### Volume per atom, density and formation energy of crystals of three elements

Listed below are 9 crystals of three elements with their volume per atom, density and formation energy, as computed with SevenNet-l3i5 in SevenNet. The mean atomic mass given in the table derives from the formula alone.

| crystal | mean atomic mass (u) | volume per atom (Å³) | density (g/cm³) | formation energy (eV/atom) |
|---|---|---|---|---|
| TaNb2P3 (Amm2) | 77 | 16.04 | 7.932 | -1.0071 |
| Cd3CS (Pmmm) | 76 | 21.29 | 5.947 | 0.4368 |
| EuSnN2 (P3m1) | 75 | 18.43 | 6.729 | -0.3178 |
| CaCd2P2 (P-3m1) | 65 | 22.88 | 4.744 | -0.5817 |
| GaInO2 (Cmmm) | 54 | 20.11 | 4.470 | -1.3215 |
| ScIn3O6 (R3) | 49 | 12.94 | 6.231 | -2.0421 |
| ZrTi3Si8 (Cm) | 38 | 15.02 | 4.233 | -0.5863 |
| GaAlN2 (Pmc2_1) | 31 | 11.17 | 4.635 | -0.9792 |
| InB3N4 (P3m1) | 25 | 8.00 | 5.276 | -0.3037 |

For these crystals, the formation energy and the volume per atom appear unrelated.